All entries in the table come from GFN1-xTB calculations in tblite and give the Debye temperature and mean nearest-neighbour distance of 11 crystals of three elements.

<table>
<tr><th>crystal</th><th>structure</th><th>elastic Debye temperature (K)</th><th>mean nearest-neighbour distance (Å)</th></tr>
<tr><td>Si6SnC</td><td>Pm</td><td>454</td><td>2.2081</td></tr>
<tr><td>Al5As2P3</td><td>Cm</td><td>411</td><td>2.3867</td></tr>
<tr><td>Al5InP6</td><td>Cm</td><td>414</td><td>2.4115</td></tr>
<tr><td>Ga3InP4</td><td>P3m1</td><td>348</td><td>2.4454</td></tr>
<tr><td>Si5GeSn2</td><td>Amm2</td><td>325</td><td>2.4468</td></tr>
<tr><td>Si4GeSn</td><td>C222</td><td>368</td><td>2.4509</td></tr>
<tr><td>AlGa2As3</td><td>I-4m2</td><td>289</td><td>2.4591</td></tr>
<tr><td>Si2Ge3Sn</td><td>Cmc2_1</td><td>315</td><td>2.4696</td></tr>
<tr><td>Si4GeSn3</td><td>P2</td><td>255</td><td>2.4763</td></tr>
<tr><td>SiGe2Sn3</td><td>Cm</td><td>222</td><td>2.5271</td></tr>
<tr><td>In2AsP</td><td>Pm</td><td>213</td><td>2.5943</td></tr>
</table>

Si6SnC has the highest Debye temperature (454 K) and In2AsP the lowest Debye temperature (213 K). A larger mean nearest-neighbour distance mostly goes with a lower Debye temperature, though not in every case. Compared with Al5As2P3, Al5InP6 has a larger mean nearest-neighbour distance (2.4115 Å versus 2.3867 Å) and yet a higher Debye temperature (414 K versus 411 K).